For 15 crystals that contain oxygen, the table gives the band gap and maximum atomic spin moment as we calculate them with HSEsol, using VASP. These calculations start from structures that we relax beforehand with r2SCAN. The formula alone gives the mean atomic mass, so this column is not a calculated result. The results say nothing about whether all of these crystals can be made. Some of them exist only on paper.

```
crystal    structure  mean atomic mass (u)  band gap (eV)  max. spin moment of an atom (μB)
LaTiAl2O6      P-3m1                  33.7           0.00                               0.9
Hf2TiVO8        Imm2                  48.6           2.28                               1.0
VSn3O8          Immm                  44.6           2.96                               1.0
Fe2Se3O9      P6_3/m                  35.2           2.87                               4.2
Sr2MnWO6       Fm-3m                  51.0           1.68                               4.5
Ba2MnTeO6      Fm-3m                  55.3           1.78                               4.6
Nb3MoO8         Cmmm                  41.9           0.00                               2.2
MnCuO2           P-1                  37.6           2.02                               3.8
Nb3VO8          Immm                  38.1           0.00                               2.3
Nb2VWO8         Cmm2                  45.7           0.00                               2.1
NbCrO4         I-4m2                  34.8           1.89                               2.9
Sr2NiWO6        I4/m                  51.4           3.82                               1.7
HfTiV2O8          P1                  38.0           1.93                               1.0
Mn3TeO6          R-3                  38.8           1.93                               4.6
Mn3MoO6          R-3                  35.7           1.17                               4.5
```

A close match in mean atomic mass (37.6 u for MnCuO2, 38.0 u for HfTiV2O8) does not carry over to the maximum atomic spin moment, which is 3.8 μB for MnCuO2 and 1.0 μB for HfTiV2O8. The maximum atomic spin moment does not follow the mean atomic mass in any clear way in this set. Averaged over the 5 crystals that contain manganese, the maximum atomic spin moment is 4.4 μB, against 1.9 μB for the remaining crystals.